The table below gives surface energy and work function for 11 films that contain zirconium. All values were obtained from PBE calculations carried out in SIESTA.

| crystal | crystal structure | film | surface energy (J/m²) | work function (eV) |
|---|---|---|---|---|
| ZrTiN2(110) | P4/mmm | 4.5 Å | 1.409 | 1.8 |
| Zr2HfN3(001) | I4/mmm | 20.6 Å | 1.528 | 1.9 |
| Cs2ZrAsP(100) | Immm | 5.2 Å | 0.242 | 2.3 |
| ZrHfCN(110) | P4/mmm | 6.9 Å | 1.577 | 2.7 |
| CaZrSi2(010) | Amm2 | 8.2 Å | 1.602 | 3.1 |
| ZrTaCN(11-20) | P3m1 | 4.7 Å | 3.025 | 3.1 |
| ZrHfC2(11-20) | R-3m | 8.3 Å | 3.517 | 3.2 |
| ZrHf2C3(001) | Immm | 14.9 Å | 3.659 | 3.3 |
| Zr2SiPb(100) | Pmn2_1 | 6.0 Å | 1.402 | 3.6 |
| Zr3VO8(001) | Immm | 10.2 Å | 0.579 | 4.6 |
| LuZrAu4(100) | C2/m | 8.9 Å | 1.549 | 4.6 |

The work function does not follow the surface energy in any evident way here. The 4 crystals that contain nitrogen have a mean work function of 2.4 eV, the others one of 3.5 eV. Although the surface energy of Zr2HfN3(001) (1.528 J/m²) is close to that of LuZrAu4(100) (1.549 J/m²), their work functions differ clearly, at 1.9 eV and 4.6 eV.